The following table gives surface energy and mean nearest-neighbour distance for each of 21 films with (100) faces, as calculated at the SevenNet-l3i5 level in SevenNet 0.13.0.

| crystal | crystal structure | film | surface energy (J/m²) | mean nearest-neighbour distance (Å) |
|---|---|---|---|---|
| TiW(100) | Cmmm | 7.9 Å | 2.8 | 2.654 |
| TiCoSi(100) | Pnma | 12.2 Å | 2.2 | 2.352 |
| Al4CoNiRu2(100) | I4/mmm | 6.2 Å | 1.9 | 2.471 |
| NiSi(100) | Pnma | 7.7 Å | 1.9 | 2.298 |
| HfNi2Si2(100) | I4/mmm | 5.6 Å | 1.8 | 2.361 |
| IrO2(100) | rutile | 11.2 Å | 1.7 | 1.964 |
| Co2NiSi6(100) | I4/mmm | 5.6 Å | 1.6 | 2.305 |
| HfO2(100) | P4_2/nmc | 8.9 Å | 1.4 | 2.058 |
| ThCoSi3(100) | I4mm | 6.2 Å | 1.2 | 2.422 |
| NiPdSiGe(100) | Pmn2_1 | 5.2 Å | 1.2 | 2.358 |
| ThCo2Sn2(100) | P4/nmm | 6.6 Å | 1.1 | 2.584 |
| LaAlO3(100) | I4/mcm | 5.4 Å | 1.1 | 1.956 |
| MnFeGe2(100) | P2_1 | 4.6 Å | 0.8 | 2.357 |
| TiNbO4(100) | Cmmm | 9.9 Å | 0.8 | 1.939 |
| BaTa2O6(100) | Pbam | 6.1 Å | 0.8 | 2.002 |
| SiO2(100) | I4_1/amd | 3.5 Å | 0.8 | 1.701 |
| ZrSe2(100) | Pca2_1 | 6.7 Å | 0.7 | 2.580 |
| GeSnO4(100) | P-42_1m | 4.6 Å | 0.6 | 1.811 |
| Al3SbAs2(100) | Imm2 | 6.2 Å | 0.6 | 2.504 |
| ZnSO4(100) | I-4 | 5.0 Å | 0.3 | 1.554 |
| Ga2Te5(100) | I4/m | 3.9 Å | 0.1 | 2.702 |

At the upper end of the mean nearest-neighbour distance column stands Ga2Te5(100) with 2.702 Å. At the lower end stands ZnSO4(100) with 1.554 Å. The mean nearest-neighbour distance does not follow the surface energy in any evident way for this set of crystals.